### Table of net spin moments per atom for crystals that contain nickel

For 6 crystals that contain nickel, the net spin moments per atom were computed with optB86b-vdW using VASP 6.6.1, and the results are collected in the following table. The geometries were taken from an earlier relaxation with r2SCAN. No calculation is involved in the mean atomic mass, which is determined by the formula.

```
crystal          mean atomic mass (u)  net moment per atom (μB)
NiF2 (P4_2/mnm)                  32.2                     0.000
LaNiPd4 (Cmmm)                  103.9                     0.099
LaNi4Pd (Cmmm)                   80.0                     0.164
LaNi2Pd3 (Cmmm)                  95.9                     0.178
LaNi5 (P6/mmm)                   72.1                     0.205
BaNi3O4 (Cmmm)                   47.2                     0.246
```

Within this set, the mean atomic mass cannot be inferred from the net spin moment per atom in any clear way. The net spin moments per atom range from 0.000 μB for NiF2 to 0.246 μB for BaNi3O4.